Computed band gap, electron affinity, mean nearest-neighbour distance and ionisation energy of films with (11-20) faces that contain oxygen

Here we look at 7 films with (11-20) faces that contain oxygen. For each one the table gives band gap, electron affinity, mean nearest-neighbour distance and ionisation energy, calculated with PBEsol using the unnamed plane-wave code.

```json
[
  {"crystal": "GaBiTeO6(11-20)", "crystal structure": "P312", "film": "7.8 Å", "band gap (eV)": 1.96, "electron affinity (eV)": 5.2, "mean nearest-neighbour distance (Å)": 1.9345, "ionisation energy (eV)": 7.1},
  {"crystal": "ZnGeO3(11-20)", "crystal structure": "R-3", "film": "5.0 Å", "band gap (eV)": 2.07, "electron affinity (eV)": 5.0, "mean nearest-neighbour distance (Å)": 1.8560, "ionisation energy (eV)": 7.1},
  {"crystal": "CaSnO3(11-20)", "crystal structure": "R-3", "film": "5.5 Å", "band gap (eV)": 2.29, "electron affinity (eV)": 3.8, "mean nearest-neighbour distance (Å)": 2.0561, "ionisation energy (eV)": 6.1},
  {"crystal": "KSrCO3F(11-20)", "crystal structure": "P-6m2", "film": "5.2 Å", "band gap (eV)": 3.66, "electron affinity (eV)": 1.7, "mean nearest-neighbour distance (Å)": 1.8218, "ionisation energy (eV)": 5.3},
  {"crystal": "ScInCu2O4(11-20)", "crystal structure": "P-3m1", "film": "8.1 Å", "band gap (eV)": 0.53, "electron affinity (eV)": 3.9, "mean nearest-neighbour distance (Å)": 1.8765, "ionisation energy (eV)": 4.4},
  {"crystal": "CuScO2(11-20)", "crystal structure": "R-3m", "film": "4.8 Å", "band gap (eV)": 2.08, "electron affinity (eV)": 2.0, "mean nearest-neighbour distance (Å)": 1.8622, "ionisation energy (eV)": 4.1},
  {"crystal": "CaZnO2(11-20)", "crystal structure": "R-3m", "film": "4.8 Å", "band gap (eV)": 1.01, "electron affinity (eV)": 3.0, "mean nearest-neighbour distance (Å)": 2.1014, "ionisation energy (eV)": 4.0}
]
```

On the whole, a larger electron affinity goes with a higher ionisation energy in this table. A few crystals may not follow this. The tendency does not hold everywhere. Take CaZnO2(11-20) and KSrCO3F(11-20). The electron affinity of CaZnO2(11-20) is 3.0 eV and that of KSrCO3F(11-20) is 1.7 eV, so CaZnO2(11-20) has the larger electron affinity. Even so, the ionisation energy of CaZnO2(11-20) is lower than that of KSrCO3F(11-20), 4.0 eV compared with 5.3 eV.